### Computed values of net spin moment per atom and degree of spin polarisation near the Fermi level for crystals of space group P3m1

The table below lists the net spin moment per atom and degree of spin polarisation near the Fermi level of 9 crystals of space group P3m1, calculated with r2SCAN in the unnamed plane-wave code. The structures used here are those obtained from a relaxation with PBE+D3(BJ).

```
crystal    net moment per atom (μB)  degree of spin polarisation (%)
Re2TeSe3                      0.124                               37
VMoTeS3                       0.150                               62
V2Se3S                        0.313                               43
V2TeSe2S                      0.323                               52
VSnSe4                        0.182                               71
VSnTe4                        0.266                               54
Re2TeSe2S                     0.078                               41
VWTeS3                        0.150                               60
VWSeS3                        0.157                               52
```

The net spin moment per atom and the degree of spin polarisation near the Fermi level do not appear to be related in any clear way here.